**Calculated mean nearest-neighbour distance and density for crystals that contain nitrogen**

For 11 crystals that contain nitrogen we calculated the mean nearest-neighbour distance and density with SevenNet-l3i5 in SevenNet, and the table collects those values. You get the mean atomic mass straight from the formula, so it isn't a calculated result.

| crystal | mean nearest-neighbour distance (Å) | mean atomic mass (u) | density (g/cm³) |
|---|---|---|---|
| WMo3N2 (C2/m) | 2.09 | 83.3 | 11.3 |
| InN (NiAs type) | 2.39 | 64.4 | 7.9 |
| Zr2NbN3 (P-3m1) | 2.27 | 52.9 | 7.4 |
| Hf2SN2 (P-3m1) | 2.26 | 83.4 | 9.6 |
| ZrTaN2 (P-6) | 2.18 | 75.0 | 10.1 |
| Ca3BN3 (P4/mmm) | 1.91 | 24.7 | 2.8 |
| HfSi3Pb2N8 (Pm) | 1.86 | 56.4 | 6.7 |
| TaNbCN (Pm) | 2.24 | 75.0 | 10.9 |
| TiRuCN (P3m1) | 2.06 | 43.7 | 7.0 |
| AlIn5N6 (P31m) | 2.06 | 57.1 | 6.3 |
| Zr2CN (P4/mmm) | 2.33 | 52.1 | 6.8 |

If you sort by mean atomic mass, you'll see that the density mostly goes up along with it, so a higher mean atomic mass tends to come with a higher density. If you compare AlIn5N6 with TiRuCN, it goes against the trend. AlIn5N6 has the higher mean atomic mass (57.1 u against 43.7 u), and still its density (6.3 g/cm³) is lower than that of TiRuCN (7.0 g/cm³). Why is AlIn5N6 less dense than TiRuCN when its atoms are heavier? Because each atom occupies 15.1 Å³, against 10.3 Å³ for TiRuCN. Density is mass over volume, so the extra space more than makes up for the extra mass.